Minimum direct gaps of crystals that contain oxygen

The table lists minimum direct gaps for 13 crystals that contain oxygen, calculated with PBEsol in Quantum ESPRESSO. The geometries are those obtained from an earlier relaxation with PBE. Mean atomic masses are obtained from the formulas, not from the calculations.

| crystal | structure | minimum direct gap (eV) | mean atomic mass (u) |
|---|---|---|---|
| W3MoO12 | Pmmm | 0.4 | 52.5 |
| WO3 | P4/ncc | 0.7 | 58.0 |
| HfSn3O8 | Pmmm | 1.3 | 55.2 |
| LiNbAgSbO6 | R3 | 1.6 | 42.5 |
| TaSbO5 | C2/m | 1.8 | 54.7 |
| NaO | Immm | 2.0 | 19.5 |
| HfTi3O8 | P-4m2 | 2.2 | 37.5 |
| TaO2F | P4/mmm | 2.5 | 58.0 |
| SiSb2O5 | Cmc2_1 | 2.6 | 44.0 |
| Ba2SnO4 | I4/mmm | 2.6 | 65.3 |
| AlBiO3 | R3m | 2.9 | 56.8 |
| SiGe2SnO8 | P3 | 3.0 | 35.0 |
| La4Hf3O12 | R-3 | 4.2 | 67.5 |

The largest value of minimum direct gap is found for La4Hf3O12, the smallest for W3MoO12. The two values are 4.2 eV and 0.4 eV. In this set of crystals, mean atomic mass shows no clear dependence on minimum direct gap.